Calculations with LDA in CP2K 2026.2 provided the band gaps of the 9 crystals that contain zirconium in the table. The calculations used crystal structures that had been relaxed with PBEsol. The column of mean atomic masses follows from the formulas and requires no calculation of the crystals.

| crystal | structure | mean atomic mass (u) | band gap (eV) |
|---|---|---|---|
| Zr3Ga2 | P4/mbm | 83 | 0.00 |
| ZrSi | Cmcm | 60 | 0.00 |
| ZrS2 | P2_1/c | 52 | 0.44 |
| ZrP2 | Pnma | 51 | 0.00 |
| La2ZrTiO7 | Cmc2_1 | 48 | 2.95 |
| CaZrCo4Si4 | C2/m | 48 | 0.00 |
| ZrO2 | P4_2/nmc | 41 | 3.93 |
| ZrO2 | P2_1/c | 41 | 3.45 |
| ZrTiO4 | I4_1/a | 34 | 3.08 |

For most pairs of crystals in the table, the one with the larger band gap has the lower mean atomic mass. One deviation concerns ZrS2 and CaZrCo4Si4: with 0.44 eV against 0.00 eV, ZrS2 has the larger band gap, yet its mean atomic mass, 52 u, is higher than the 48 u of CaZrCo4Si4. For the 4 crystals that contain oxygen, the mean band gap is 3.35 eV. For the remaining crystals it is 0.09 eV.